The minimum direct gaps were calculated for 14 crystals of space group R-3m. The method is r2SCAN+rVV10. The program is VASP 6.6.1. The structures come from an earlier relaxation with PBE+D3(BJ). The column for mean atomic mass follows directly from each formula.

| crystal | mean atomic mass (u) | minimum direct gap (eV) |
|---|---|---|
| Tl2O | 142 | 0.734 |
| GaS | 51 | 1.868 |
| Sc2Te3 | 95 | 1.255 |
| MgF2 | 21 | 7.485 |
| MgI2 | 93 | 4.193 |
| HfBrN | 91 | 2.751 |
| ZnCl2 | 45 | 4.971 |
| Sb2TeSe2 | 106 | 0.300 |
| MgCl2 | 32 | 6.361 |
| Y2Se3 | 83 | 2.481 |
| MgBr2 | 61 | 5.163 |
| Bi2Te2S | 141 | 0.291 |
| Bi2TeSe2 | 141 | 0.778 |
| In2S3 | 65 | 1.302 |

The mean atomic mass and the minimum direct gap tend to move in opposite directions. A higher mean atomic mass mostly goes with a smaller minimum direct gap. The tendency does not hold for MgI2 and GaS. The mean atomic mass of MgI2 is higher (93 u, against 51 u for GaS). Its minimum direct gap is larger (4.193 eV, against 1.868 eV). The minimum direct gap ranges from 0.291 eV for Bi2Te2S to 7.485 eV for MgF2. Consider MgF2 7.485 eV, MgCl2 6.361 eV, MgBr2 5.163 eV, MgI2 4.193 eV. One element goes down a group from each crystal to the next. The minimum direct gap falls every time.